**Calculated maximum atomic spin moments for crystals of three elements**

I ran SCAN calculations in VASP 6.6.1 for 20 crystals of three elements and collected their maximum atomic spin moments in the table below. The geometries come from an earlier relaxation with PBEsol. Unlike the other columns, the mean atomic mass follows directly from the formula.

| crystal | max. spin moment of an atom (μB) | mean atomic mass (u) |
|---|---|---|
| Ti3VO6 (Pm) | 1.386 | 29.05 |
| FeNiB2 (I-4m2) | 1.467 | 34.04 |
| NaCrSe2 (R-3m) | 3.069 | 58.23 |
| Ca3FeN3 (P6_3/m) | 2.058 | 31.16 |
| NbV3O8 (C2/m) | 1.361 | 31.14 |
| Ta2CoRu (P4/mmm) | 1.630 | 130.48 |
| CsMnF3 (cubic perovskite) | 4.588 | 48.97 |
| HfV3O8 (Pm) | 1.119 | 38.28 |
| Fe2PO5 (I4_1/amd) | 3.899 | 27.83 |
| HfFe6Ge6 (P6/mmm) | 2.318 | 73.03 |
| CoRhRu (P3m1) | 1.918 | 87.64 |
| Sr2Mn2O5 (Pbam) | 3.588 | 40.57 |
| CoNi5O6 (P-3m1) | 2.578 | 37.37 |
| VAlC2 (P3m1) | 0.622 | 25.49 |
| Fe2SbO5 (I4_1/amd) | 3.914 | 39.18 |
| MnFe2Co (Cmmm) | 2.588 | 56.39 |
| Pr2CuO4 (I4/mmm) | 1.753 | 58.48 |
| Y2Mn2O7 (Fd-3m) | 2.790 | 36.33 |
| Nb3NiSe6 (P6_322) | 1.110 | 81.12 |
| Mn3Fe3Ge2 (P-6m2) | 2.365 | 59.70 |

The maximum atomic spin moment and the mean atomic mass do not appear to be related in any clear way here. I split the table: the 4 crystals that contain vanadium average 1.122 μB in maximum atomic spin moment, the remaining ones 2.602 μB.